For 8 crystals that contain iron we calculated the volume per atom, Debye temperature, Poisson's ratio and shear modulus with PET-OMat-S, using UPET 0.3.1. The results are collected in the table below.

| crystal | structure | volume per atom (Å³) | elastic Debye temperature (K) | Poisson's ratio | shear modulus (GPa) |
|---|---|---|---|---|---|
| Fe3Ru | Cu3Au type | 11.37 | 478.0 | 0.15 | 105.9 |
| MnFe3 | Pmm2 | 10.20 | 593.6 | 0.25 | 137.4 |
| Al2FeCo3 | P-3m1 | 11.57 | 559.3 | 0.27 | 99.8 |
| FeCoB2 | I-4m2 | 7.90 | 751.8 | 0.27 | 146.7 |
| LaFe5 | P6/mmm | 15.44 | 323.1 | 0.29 | 44.0 |
| Fe3Pd4Pt | Pmmm | 14.28 | 335.1 | 0.29 | 68.6 |
| FeCo8Se4S4 | I4/mmm | 15.11 | 370.5 | 0.33 | 47.3 |
| Fe6SiSn2 | P-62m | 14.15 | 263.2 | 0.38 | 28.1 |

A higher Poisson's ratio is, on the whole, accompanied by a lower shear modulus. This tendency is not without exceptions. FeCoB2 has a higher Poisson's ratio than Fe3Ru (0.27 against 0.15), yet its shear modulus is higher (146.7 GPa against 105.9 GPa).